Consider the following 11 crystals of space group R3m that contain nitrogen. Their band gaps were calculated using VASP 6.6.1 at the HSE06 level, and the results are given in the table. Before these calculations were made, each structure was relaxed using r2SCAN. The mean atomic mass is not a result of the calculations. It follows directly from the chemical formula.

| crystal | mean atomic mass (u) | band gap (eV) |
|---|---|---|
| Ga2AsN | 57.1 | 0.00 |
| GaInAsN | 68.4 | 0.00 |
| TiTaCN | 63.7 | 0.00 |
| InN | 64.4 | 0.55 |
| Ba2AuN | 121.4 | 1.40 |
| InAlN2 | 42.5 | 1.94 |
| Y3AlInN5 | 47.9 | 2.03 |
| ScInN2 | 46.9 | 2.22 |
| HfGe2N4 | 54.3 | 2.26 |
| Ge2SiN4 | 32.8 | 3.30 |
| AlGaB2N4 | 21.8 | 4.01 |

Taking the 3 crystals that contain aluminium on their own, we find a mean band gap of 2.66 eV. For the remainder the mean is 1.22 eV. Crystals with a larger band gap tend, on the whole, to have a lower mean atomic mass. Compare Ba2AuN with Ga2AsN: Ba2AuN has the larger band gap, 1.40 eV as against 0.00 eV, and yet its mean atomic mass (121.4 u) is higher than that of Ga2AsN (57.1 u). A further case runs against the trend. For HfGe2N4 the band gap is 2.26 eV and for InAlN2 it is 1.94 eV, so HfGe2N4 has the larger band gap. Even so, the mean atomic mass of HfGe2N4, 54.3 u, is higher than the 42.5 u of InAlN2.